The values in the following table, the elastic constant C11 and mean nearest-neighbour distance of 9 crystals of space group P-3m1 that contain aluminium, were obtained from PET-OMAD-S calculations in UPET 0.3.1. The mean atomic mass needs no calculation of the crystal, since it follows from the formula alone.

| crystal | mean atomic mass (u) | C11 (GPa) | mean nearest-neighbour distance (Å) |
|---|---|---|---|
| SrAl2C2 | 33.12 | 244 | 2.2321 |
| CaAl2C2 | 23.61 | 283 | 2.1774 |
| Al2CuAu | 78.62 | 105 | 2.5104 |
| ZnAl2Pt | 78.61 | 74 | 2.5256 |
| Y3Mg2Al | 57.05 | 98 | 3.1677 |
| BaAl2C2 | 43.06 | 201 | 2.2776 |
| CaAl2Ga2 | 46.70 | 77 | 2.6759 |
| Al2CuAg | 56.34 | 86 | 2.4923 |
| Cs2AlCuCl6 | 56.90 | 26 | 2.5976 |

Crystals with a higher elastic constant C11 tend to have a smaller mean nearest-neighbour distance. Not every pair fits, however. Compared with ZnAl2Pt, Y3Mg2Al has the higher elastic constant C11, 98 GPa against 74 GPa, and still its mean nearest-neighbour distance of 3.1677 Å is larger than the 2.5256 Å of ZnAl2Pt.